Calculated density of states near the Fermi level and maximum atomic spin moment of crystals that contain chromium

The table lists the density of states near the Fermi level and maximum atomic spin moment of 21 crystals that contain chromium, calculated with PBEsol in Quantum ESPRESSO 7.5.

| crystal | DOS within 0.2 eV of the Fermi level (states/eV per atom) | max. spin moment of an atom (μB) |
|---|---|---|
| ZrCrN2 (R-3m) | 0.2 | 1.9 |
| TiCrN2 (R-3m) | 0.3 | 1.9 |
| Zr3CrN4 (Pm-3m) | 0.3 | 2.7 |
| VCrO4 (Cmmm) | 0.3 | 1.9 |
| Hf2Ti2CrN5 (I4mm) | 0.4 | 2.0 |
| Sr2HfCrO6 (P4/mmm) | 0.4 | 1.6 |
| Mn2CrSe3 (Immm) | 0.5 | 4.0 |
| CrP (zinc blende) | 0.5 | 2.1 |
| TiCr2S4 (C2/m) | 0.5 | 2.4 |
| CrFeAsP (P3m1) | 0.6 | 2.0 |
| Ta4Cr2N3 (C2/m) | 0.6 | 0.9 |
| CrMoN2 (R-3m) | 0.6 | 2.2 |
| CrH2 (fluorite) | 0.7 | 0.0 |
| CrPdSb2 (P-3m1) | 0.7 | 2.9 |
| CrRu2WN4 (P3m1) | 0.7 | 1.5 |
| Li2CrO2 (P-3m1) | 0.9 | 3.2 |
| CrFeSi2 (P2_1) | 0.9 | 0.4 |
| CrInFeCu (P4mm) | 0.9 | 2.6 |
| Cr2GaAs (P2_1) | 0.9 | 1.2 |
| CrFe3 (R-3m) | 1.1 | 2.1 |
| Mn2Cr (Fmmm) | 1.6 | 0.8 |

Among the crystals listed, Mn2CrSe3 has the largest maximum atomic spin moment, at 4.0 μB, and CrH2 the smallest maximum atomic spin moment, at 0.0 μB. Knowing the density of states near the Fermi level of one of these crystals gives little indication of its maximum atomic spin moment.